I run MACE-MPA-0 calculations in MACE 0.3.16 for 7 crystals that contain zirconium, and the table shows the resulting longitudinal speed of sound and transverse speed of sound. No calculation goes into the mean atomic mass. The formula fixes it.

```
crystal              longitudinal speed of sound (km/s)  transverse speed of sound (km/s)  mean atomic mass (u)
Sr2ZrHfO6 (P4mm)                                   6.02                              3.15                    54
Zr2Ni2SiGe (Pmn2_1)                                6.05                              3.36                    67
Ba2ZrHfO6 (Fm-3m)                                  6.27                              3.60                    64
CaZrSi2 (Amm2)                                     6.35                              3.84                    47
Sr3Zr2RuO9 (P4/mmm)                                6.92                              3.81                    46
ZrNb2WN4 (P3m1)                                    6.93                              3.68                    65
ZrMoN2 (P-6m2)                                     7.74                              3.89                    54
```

Sr2ZrHfO6 has the lowest transverse speed of sound, 3.15 km/s, and ZrMoN2 the highest, 3.89 km/s. The transverse speed of sound and the longitudinal speed of sound mostly go together. A higher transverse speed of sound usually comes with a higher longitudinal speed of sound. Against this tendency, CaZrSi2 has a higher transverse speed of sound than ZrNb2WN4 (3.84 km/s against 3.68 km/s) and yet a lower longitudinal speed of sound (6.35 km/s against 6.93 km/s).